## Calculated volume per atom and effective hole mass of crystals of three elements

The volume per atom and effective hole mass of 8 crystals of three elements were calculated with PBE+D3(BJ), using CP2K 2026.2, and are collected in the table. The mean atomic mass needs no calculation beyond the formula itself.

| crystal | volume per atom (Å³) | mean atomic mass (u) | hole mass (mₑ) |
|---|---|---|---|
| Al2SeS (R3m) | 22.774 | 41.2 | 0.48 |
| Si2SnC (Pmn2_1) | 17.838 | 46.7 | 0.24 |
| Si5PbC6 (P31m) | 11.373 | 35.0 | 0.66 |
| AlB3N4 (P-6m2) | 10.224 | 14.4 | 2.33 |
| Zn2TeSe (P-4m2) | 25.615 | 84.3 | 0.19 |
| Al2AsP (Cm) | 21.491 | 40.0 | 0.34 |
| InTlTe5 (I-4) | 34.387 | 136.7 | 0.24 |
| Al2TeSe (R3m) | 27.427 | 65.1 | 0.31 |

On the whole, the effective hole mass is smaller where the mean atomic mass is higher. Al2SeS and Al2AsP go against this: Al2SeS has the higher mean atomic mass (41.2 u against 40.0 u), yet its effective hole mass is larger (0.48 mₑ against 0.34 mₑ). At 2.33 mₑ, the effective hole mass of AlB3N4 is the largest in the table. That of Zn2TeSe, 0.19 mₑ, is the smallest.